Crystals that contain cobalt: calculated Poisson's ratio, formation energy, shear modulus and elastic constant C11

This table collects calculated Poisson's ratio, formation energy, shear modulus and elastic constant C11 for 12 crystals that contain cobalt, obtained with PBEsol in VASP.

| crystal | structure | Poisson's ratio | formation energy (eV/atom) | shear modulus (GPa) | C11 (GPa) |
|---|---|---|---|---|---|
| CoNiRu | P3m1 | 0.2898 | 0.1605 | 125 | 469.26 |
| TiInFeCo | F-43m | 0.2864 | −0.2280 | 94 | 304.70 |
| KCoO2 | R-3m | 0.2535 | −1.2591 | 85 | 293.66 |
| CoCu | P-3m1 | 0.3197 | 0.0603 | 80 | 323.05 |
| CoSb | NiAs type | 0.2863 | −0.2213 | 76 | 229.76 |
| Ti3Co4Pt | R-3m | 0.3605 | −0.4898 | 67 | 344.60 |
| MnCoSb | half-Heusler | 0.3093 | 0.3606 | 61 | 223.89 |
| VCoSn | half-Heusler | 0.3371 | −0.1949 | 61 | 283.61 |
| CdCoNiGe | P4mm | 0.3318 | −0.1103 | 58 | 224.06 |
| CoIrSi4 | P4/mmm | 0.3602 | −0.5639 | 57 | 256.80 |
| CoAg | WC type | 0.3450 | 0.4616 | 54 | 267.06 |
| CdCoO2 | P-4m2 | 0.4369 | −0.7799 | 17 | 179.00 |

- The shear modulus generally follows the elastic constant C11: a higher elastic constant C11 mostly comes with a higher shear modulus.
- The tendency does not hold for CoAg and MnCoSb. With 267.06 GPa against 223.89 GPa, CoAg leads in elastic constant C11, while its shear modulus of 54 GPa is lower than the 61 GPa of MnCoSb.
- Of all entries, CoNiRu has the highest elastic constant C11, 469.26 GPa, and CdCoO2 the lowest, 179.00 GPa.